Below are 6 crystals that contain silver with their density, minimum optical phonon frequency, volume per atom and minimum direct gap, all computed with r2SCAN+D3(BJ)-ATM using the unnamed code.

| crystal | structure | density (g/cm³) | min. optical phonon at Γ (cm⁻¹) | volume per atom (Å³) | minimum direct gap (eV) |
|---|---|---|---|---|---|
| LiAgO | I4/mmm | 5.576 | 57.1 | 12.99 | 2.1 |
| LiAg3O2 | R-3m | 6.278 | 39.8 | 15.98 | 1.2 |
| YAgO2 | R-3m | 5.802 | 88.6 | 16.37 | 3.5 |
| LaAgO2 | P6_3/mmc | 5.998 | 22.9 | 19.30 | 3.4 |
| LaAgSeO | P3m1 | 6.069 | 40.6 | 23.38 | 0.3 |
| TaCuAg2Te4 | P-42m | 6.724 | 38.7 | 29.96 | 1.8 |

A larger volume per atom generally goes with a higher density here, though not in every case. Not every pair fits. Although the volume per atom of LaAgO2 is larger than that of LiAg3O2 (19.30 Å³, 15.98 Å³), its density, 5.998 g/cm³, is lower than the 6.278 g/cm³ of LiAg3O2.

Density equals the mean atomic mass divided by the volume per atom. With mass in u and volume in Å³, multiply by 1.6605 to get g/cm³. TaCuAg2Te4 has the highest density in the table (6.724 g/cm³), and LiAgO has the lowest density (5.576 g/cm³).